For 15 crystals that contain gallium I calculated the longitudinal speed of sound, minimum optical phonon frequency and mean nearest-neighbour distance with PET-MAD-S 1.6, using UPET. The results are in the table.

| crystal | structure | longitudinal speed of sound (km/s) | min. optical phonon at Γ (cm⁻¹) | mean nearest-neighbour distance (Å) |
|---|---|---|---|---|
| GaIn2B3Sb6 | P3m1 | 4.098 | 24.8 | 2.43 |
| Ga8Sb3As2P3 | P3m1 | 4.725 | 27.8 | 2.45 |
| ZnGaAgSe3 | Cm | 3.880 | 37.0 | 2.45 |
| Ga6Sb3As2P | Cm | 4.460 | 48.3 | 2.48 |
| Ga3As2N | P3m1 | 5.040 | 58.4 | 2.20 |
| AlGa2As2P | P3m1 | 5.368 | 59.1 | 2.41 |
| AlGa2Sb2As | C222_1 | 4.447 | 64.1 | 2.54 |
| GaInP2 | P3m1 | 5.228 | 66.2 | 2.41 |
| Al3Ga3AsP5 | Pmm2 | 6.324 | 69.2 | 2.37 |
| Y2GaIn3N6 | Cm | 5.597 | 74.2 | 2.11 |
| AlGaS3 | Cc | 4.923 | 81.1 | 2.23 |
| Ga3AsPN | Imm2 | 5.816 | 81.7 | 2.21 |
| Ga7As6P | R3 | 4.830 | 84.1 | 2.42 |
| Al4Ga2AsN5 | Cm | 8.238 | 108.6 | 1.95 |
| ScGa5N6 | Cm | 7.302 | 115.4 | 1.95 |

The longitudinal speed of sound ranges from 3.880 km/s for ZnGaAgSe3 to 8.238 km/s for Al4Ga2AsN5. Sorting by mean nearest-neighbour distance roughly reverses the order by longitudinal speed of sound, since larger mean nearest-neighbour distances tend to come with lower longitudinal speeds of sound. I note Al3Ga3AsP5 against Ga3As2N as an exception: the mean nearest-neighbour distance is 2.37 Å vs. 2.20 Å, so the mean nearest-neighbour distance of Al3Ga3AsP5 is larger, while its longitudinal speed of sound, 6.324 km/s, is higher than the 5.040 km/s I get for Ga3As2N. Averaged over the 5 crystals that contain nitrogen, the longitudinal speed of sound is 6.399 km/s. For the rest it is 4.828 km/s.